## Computed maximum atomic spin moment and gap between filled and empty levels: point defects in crystals that contain sulfur

For 7 point defects in crystals that contain sulfur, maximum atomic spin moment and gap between filled and empty levels were calculated with r2SCAN+D3(BJ), using the unnamed plane-wave code. All geometries come from an earlier relaxation with r2SCAN.

```
crystal     crystal structure                            defect  max. spin moment of an atom (μB)  gap between filled and empty levels (eV)
ZnS                    P6_3mc        Rh-doped, cell of 32 atoms                             1.739                                      0.63
MgZn2Cd2S5                R3m         P-doped, cell of 40 atoms                             0.301                                      0.00
ZnGa2S4                   I-4        Cl-doped, cell of 35 atoms                             0.215                                      0.58
ZnCu2GeS4              Pmn2_1        Cl-doped, cell of 32 atoms                             0.195                                      0.37
Mg2ZnSe2S               I-4m2                          11.1% As                             0.326                                      0.39
ThRbCuS3                 Cmcm  H interstitial, cell of 37 atoms                             0.402                                      0.91
GeS2                     Fdd2        In-doped, cell of 36 atoms                             0.099                                      0.00
```

Where the maximum atomic spin moment is larger, the gap between filled and empty levels is usually larger too. Compare P-doped MgZn2Cd2S5 and Cl-doped ZnCu2GeS4: the maximum atomic spin moment is larger for P-doped MgZn2Cd2S5 (0.301 μB, against 0.195 μB), but the gap between filled and empty levels is smaller (0.00 eV, against 0.37 eV).